# Crystals of space group C2 that contain oxygen: band gaps

This page gathers band gaps for 10 crystals of space group C2 that contain oxygen. None of these numbers are measured. They come from PBE calculations run in SIESTA. The geometries come from an earlier relaxation with PBEsol. We list the mean atomic mass for reference. It is obtained from the formula alone.

```
crystal        band gap (eV)  mean atomic mass (u)
Nb6Si2CO3              0.000                    56
Sc2TaNbGe4O16          2.933                    38
HfSiGeSnO8             3.374                    44
CaZrTa2O8              3.523                    52
GeO2                   3.547                    35
Li2TaNbO6              3.751                    38
Hf2SiGeO8              4.855                    49
LaYSi2O7               4.883                    36
YAlSi2O7               4.965                    26
ZrSi2O6                5.304                    27
```

If you compare pairs of crystals, the one with the higher mean atomic mass mostly has the smaller band gap. The tendency does not hold for Hf2SiGeO8 and Sc2TaNbGe4O16. The mean atomic mass of Hf2SiGeO8 is 49 u and that of Sc2TaNbGe4O16 is 38 u, but the band gap of Hf2SiGeO8 (4.855 eV) is larger than that of Sc2TaNbGe4O16 (2.933 eV). The band gap ranges from 0.000 eV for Nb6Si2CO3 up to 5.304 eV for ZrSi2O6. A calculated crystal is not always one that can be made. Some of the crystals here exist only on paper, and calculations like these cannot settle the question.